For 8 crystals of space group P4/mmm, the elastic constant C13, elastic constant C12 and density given below were obtained from MACE-MPA-0 calculations carried out in MACE.

| crystal | C13 (GPa) | C12 (GPa) | density (g/cm³) |
|---|---|---|---|
| V2CoAu | 135 | 210.1 | 10.61 |
| Ba2HfTaO6 | 91 | 88.8 | 8.34 |
| CdPdO2 | 75 | 172.7 | 8.24 |
| MnFe4Co3 | 138 | 137.9 | 8.15 |
| Sr3Ta2SnO9 | 71 | 65.4 | 7.20 |
| CaLa2CdAg4 | 38 | 35.1 | 6.96 |
| GeSnSeS | 18 | 65.5 | 5.23 |
| Ca2Co2O5 | 65 | 160.8 | 4.31 |

The highest density in the table belongs to V2CoAu (10.61 g/cm³), the lowest density to Ca2Co2O5 (4.31 g/cm³). A higher density is, for most entries, accompanied by a higher elastic constant C13. Compared with MnFe4Co3, Ba2HfTaO6 combines a higher density (8.34 g/cm³ versus 8.15 g/cm³) with a lower elastic constant C13 (91 GPa versus 138 GPa), contrary to the tendency stated above. For CdPdO2 and MnFe4Co3, the density is almost the same (8.24 g/cm³ versus 8.15 g/cm³), whereas the elastic constant C13 differs clearly (75 GPa versus 138 GPa).